For this part of the report, 7 crystals that contain zirconium were calculated with RPBE in SIESTA 5.4.2, and their densities of states near the Fermi level are given in the table. The mean atomic mass followed from the formula and was therefore not one of the calculated results.

| crystal | mean atomic mass (u) | DOS within 0.2 eV of the Fermi level (states/eV per atom) |
|---|---|---|
| Zr2CuPt (P4/mmm) | 110 | 0.95 |
| ZrTa3Si4 (Pm) | 93 | 0.53 |
| ZrHfCN (P3m1) | 74 | 0.32 |
| ZrTiNi2 (Heusler) | 64 | 1.36 |
| Zr2TiTaN4 (P4/mmm) | 58 | 0.41 |
| ZrV3Si4 (Pm) | 45 | 0.80 |
| ZrTi2N2O (I4mm) | 38 | 0.53 |

I looked for a link between mean atomic mass and density of states near the Fermi level but found none that was clear in these data. The mean density of states near the Fermi level was 0.42 states/eV per atom for the 3 crystals that contain nitrogen and 0.91 states/eV per atom for the remaining ones. ZrTiNi2 had the highest density of states near the Fermi level of all the crystals, 1.36 states/eV per atom, whereas the density of states near the Fermi level of ZrHfCN was the lowest, 0.32 states/eV per atom.